Results for crystals of three elements, minimum direct gaps

Calculated minimum direct gaps are given for 20 crystals of three elements. The calculations were done with PBE+D3 in GPAW 26.7.0. Relaxation of the structures was done beforehand, with PBE+D3(BJ). The mean atomic mass was not calculated here. It is given by the chemical formula alone.

| crystal | minimum direct gap (eV) | mean atomic mass (u) |
|---|---|---|
| Si4GeC7 (P-6) | 0.29 | 22 |
| Si4SnC7 (P-6) | 0.24 | 26 |
| Si4PbC7 (P-6) | 0.23 | 34 |
| ZnSnO2 (P4mm) | 1.78 | 54 |
| ZnSnS3 (R3c) | 0.48 | 56 |
| GaInS2 (P-3m1) | 1.00 | 62 |
| SiPbN2 (P3m1) | 1.22 | 66 |
| Ga4Se3S (P3m1) | 0.94 | 68 |
| AgBiCl4 (C2/m) | 1.64 | 76 |
| SnSeS (C2/m) | 1.04 | 77 |
| AgAsBr4 (C2/m) | 1.11 | 84 |
| In2SeS (P-6m2) | 0.40 | 85 |
| GaInSe2 (Pm) | 0.48 | 86 |
| CuTe2Cl (P2_1/c) | 0.59 | 89 |
| CdPb3O4 (P4mm) | 1.62 | 100 |
| Ga3InTe4 (P3m1) | 0.27 | 104 |
| ZnPbSe2 (P-6m2) | 0.20 | 108 |
| CdHg3Br8 (P-42m) | 1.55 | 113 |
| BiSbTe3 (Pmc2_1) | 0.36 | 143 |
| PbBi4Te7 (P-3m1) | 0.32 | 161 |

In this table, no clear relation is seen between minimum direct gap and mean atomic mass. The minimum direct gap ranges from 0.20 eV for ZnPbSe2 to 1.78 eV for ZnSnO2. For Si4GeC7 0.29 eV, Si4SnC7 0.24 eV, Si4PbC7 0.23 eV, a single element moves down its group. Each step lowers the minimum direct gap.